### Table of Poisson's ratio, mean nearest-neighbour distance, elastic constant C13 and bulk modulus for crystals of space group I4mm

This entry covers 15 crystals of space group I4mm. Their Poisson's ratio, mean nearest-neighbour distance, elastic constant C13 and bulk modulus come from PET-OMAD-S calculations run in UPET.

| crystal | Poisson's ratio | mean nearest-neighbour distance (Å) | C13 (GPa) | bulk modulus (GPa) |
|---|---|---|---|---|
| La2Sc2SiPb | 0.341 | 3.002 | 38 | 58.3 |
| La2Sc2SiSn | 0.323 | 2.999 | 39 | 61.1 |
| SrMg2InSn | 0.258 | 2.994 | 25 | 37.8 |
| SrMg2AlIn | 0.327 | 2.916 | 28 | 37.6 |
| SrMg2ZnIn | 0.361 | 2.879 | 31 | 36.7 |
| ZrTi3Ge2 | 0.302 | 2.674 | 77 | 121.3 |
| WSiGe | 0.195 | 2.624 | 97 | 199.8 |
| Ti3NbGe2 | 0.326 | 2.621 | 87 | 137.5 |
| MgGa3Pt | 0.351 | 2.581 | 50 | 81.6 |
| AlCuRu | 0.360 | 2.532 | 167 | 183.0 |
| ZrIrSi3 | 0.379 | 2.428 | 124 | 159.1 |
| ZrHfTiN3 | 0.251 | 2.173 | 111 | 249.4 |
| TaNbVC3 | 0.260 | 2.117 | 138 | 287.2 |
| ZrTiMoN3 | 0.336 | 2.106 | 93 | 246.4 |
| ScAlGaN3 | 0.216 | 2.029 | 158 | 213.2 |

As a rule, the bulk modulus goes down as the mean nearest-neighbour distance goes up, though not in every case. La2Sc2SiPb and SrMg2ZnIn go against this: La2Sc2SiPb has a mean nearest-neighbour distance of 3.002 Å and SrMg2ZnIn one of 2.879 Å, but the bulk modulus is 58.3 GPa for La2Sc2SiPb and 36.7 GPa for SrMg2ZnIn, so that of La2Sc2SiPb is higher. Likewise, La2Sc2SiSn does not follow the pattern relative to SrMg2AlIn. Its mean nearest-neighbour distance is larger (2.999 Å, compared with 2.916 Å for SrMg2AlIn), and yet its bulk modulus of 61.1 GPa is higher than the value of 37.6 GPa for SrMg2AlIn. Calculations of this type leave open whether every one of these crystals can be made, and some have only ever existed on paper.